The table below lists 13 point defects in crystals that contain rhenium with their maximum shift of a host atom and density of states near the Fermi level, all of them calculated with r2SCAN in VASP.

```
crystal	crystal structure	defect	max. shift of a host atom (Å)	DOS within 0.4 eV of the Fermi level (states/eV per atom)
ReWO6	Cmmm	O vacancy (site 6 of 6), cell of 23 atoms	0.336	0.264
TaReTe2S2	Imm2	S-on-Re antisite, cell of 24 atoms	0.293	0.357
AlRe2B2	Cmmm	C interstitial, cell of 26 atoms	0.263	0.322
ReO3	ReO3 type	Re vacancy, cell of 31 atoms	0.111	0.365
ReMoTe2S2	Imm2	Te vacancy (next to 1 Mo and 2 Re), cell of 23 atoms	0.110	0.367
Hf9Re4O3	P6_3/mmc	Re interstitial, cell of 33 atoms	0.103	0.572
RuReB4	P-6m2	Ru vacancy, cell of 23 atoms	0.100	0.254
Re3MoO12	P4/mmm	O vacancy (site 5 of 5), cell of 31 atoms	0.098	0.254
ReB2	P6_3/mmc	B-on-Re antisite, cell of 54 atoms	0.087	0.202
ReW2O9	Cmmm	Re-on-W antisite, cell of 24 atoms	0.033	0.248
Re2C	P6_3/mmc	C vacancy, cell of 23 atoms	0.030	0.353
TiTaRe2	Heusler	Ti vacancy, cell of 31 atoms	0.029	0.678
IrRe3	I4/mmm	Ir-on-Re antisite (site 1 of 2), cell of 32 atoms	0.019	0.739
```

Of all the crystals here, the density of states near the Fermi level is highest for the Ir-on-Re antisite in IrRe3 (0.739 states/eV per atom) and lowest for the B-on-Re antisite in ReB2 (0.202 states/eV per atom). Sorting by density of states near the Fermi level leaves the maximum shifts of a host atom scattered, so for this set there is no clear link between them. The 3 crystals that contain boron have a mean density of states near the Fermi level of 0.259 states/eV per atom, while the others average 0.420 states/eV per atom. The density of states near the Fermi level of the S-on-Re antisite in TaReTe2S2 is 0.357 states/eV per atom and that of the C vacancy in Re2C is 0.353 states/eV per atom, about the same. Their maximum shifts of a host atom, though, come out quite different: 0.293 Å and 0.030 Å.